**Table of energy above the bulk, density of states near the Fermi level and mean nearest-neighbour distance for sheets that contain nickel**

I used CP2K 2026.2 with LDA to calculate the energy above the bulk, density of states near the Fermi level and mean nearest-neighbour distance for 6 sheets that contain nickel. The table gives the values I obtained.

\begin{tabular}{lrrrr}
\hline
crystal & form & energy above the bulk (J/m²) & DOS within 0.2 eV of the Fermi level (states/eV per atom) & mean nearest-neighbour distance (Å) \\
\hline
Ni2SbTe2 & 2 layers & 0.44 & 0.5 & 2.5483 \\
TiCdNiTe4 & single layer & 0.29 & 0.8 & 2.7031 \\
CoNiAsI & single layer & 0.35 & 0.9 & 2.3010 \\
NiSe & 2 layers & 0.60 & 1.1 & 2.3187 \\
NiBBiN & 2 layers & 0.49 & 0.3 & 1.8647 \\
CaNiPI & single layer & 0.18 & 0.8 & 2.5869 \\
\hline
\end{tabular}

When I compared the mean nearest-neighbour distance with the energy above the bulk, a larger mean nearest-neighbour distance was most of the time linked to a lower energy above the bulk. For Ni2SbTe2 and CoNiAsI, the relation is reversed. The mean nearest-neighbour distance of Ni2SbTe2 is larger (2.5483 Å against 2.3010 Å), but its energy above the bulk is higher (0.44 J/m² against 0.35 J/m²).